## Films that contain barium: work function and density of states near the Fermi level

Below are the work function and density of states near the Fermi level for 12 films that contain barium. All values were calculated with PBEsol using CP2K. Structures were not relaxed with the method used here but earlier, with r2SCAN.

| crystal | crystal structure | film | work function (eV) | DOS within 0.2 eV of the Fermi level (states/eV per atom) |
|---|---|---|---|---|
| Ba2PdO3(001) | Immm | 6.6 Å | 2.278 | 0.170 |
| Ba2CuO3(100) | Immm | 9.4 Å | 2.565 | 0.247 |
| BaPt4Si4(100) | I4/m | 8.4 Å | 4.370 | 0.327 |
| BaMo3Se3(10-10) | P6_3/m | 7.7 Å | 2.619 | 0.389 |
| BaMgAgGe2(100) | I-4m2 | 9.0 Å | 3.462 | 0.430 |
| BaIr2B2(101) | I4/mmm | 11.1 Å | 4.325 | 0.470 |
| Ba2IrO4(001) | I4/mmm | 6.6 Å | 2.070 | 0.539 |
| BaN2(010) | C2/c | 4.4 Å | 1.697 | 0.552 |
| BaRu2As2(101) | I4/mmm | 11.8 Å | 4.254 | 0.655 |
| BaMg2(10-10) | P6_3/mmc | 5.7 Å | 2.246 | 0.856 |
| BaMo3Te3(0001) | P6_3/m | 6.8 Å | 3.254 | 0.876 |
| BaCuO2(001) | Cmcm | 6.0 Å | 3.002 | 0.900 |

- BaPt4Si4(100) has the largest work function in the table, 4.370 eV, and BaN2(010) the smallest, 1.697 eV.
- Sorting by work function does not bring the density of states near the Fermi level into any recognisable order for this set.
- The 4 crystals that contain oxygen have a mean work function of 2.479 eV. For the others, the mean is 3.278 eV.